We calculated the maximum atomic spin moment and maximum gap near the Fermi level of 11 point defects in crystals that contain oxygen with r2SCAN+rVV10, using VASP. The results are summarized in the table. Structural relaxation was done beforehand, with r2SCAN.

```
crystal    crystal structure                        defect  max. spin moment of an atom (μB)  max. gap near the Fermi level (eV)
LaAlO3                  R-3c                        25% Pb                             0.279                                2.02
SiGeN2O                   Cm    Sb-doped, cell of 35 atoms                             0.233                                1.55
GeSn3O8                 Immm     N-doped, cell of 24 atoms                             0.619                                1.60
TiSi3O8                 P2/m                       6.25% N                             0.599                                1.43
BaSi6N8O                Imm2    Ga-doped, cell of 32 atoms                             0.171                                4.38
Al2SiO5                  P-1    Mg-doped, cell of 32 atoms                             0.118                                6.41
Na3BiO4                 P2/c    Ge-doped, cell of 32 atoms                             0.413                                2.08
Nb4Ag2O11                R3c    Cl-doped, cell of 34 atoms                             0.238                                2.30
Ta2O5                   C2/c                         10% N                             0.543                                1.73
ZrO2                  Pca2_1                        25% Cd                             0.499                                3.29
CaCO3                   R-3c  Ca vacancy, cell of 39 atoms                             0.149                                5.61
```

The largest maximum gap near the Fermi level in the table belongs to Mg-doped Al2SiO5, at 6.41 eV, and the smallest to TiSi3O8 with 6.25% N, at 1.43 eV. As a rule, the maximum gap near the Fermi level is smaller where the maximum atomic spin moment is larger, though the trend is not strict. One exception is ZrO2 with 25% Cd. Its maximum atomic spin moment of 0.499 μB is larger than the 0.233 μB of Sb-doped SiGeN2O, but its maximum gap near the Fermi level, 3.29 eV, is larger than that of Sb-doped SiGeN2O, 1.55 eV.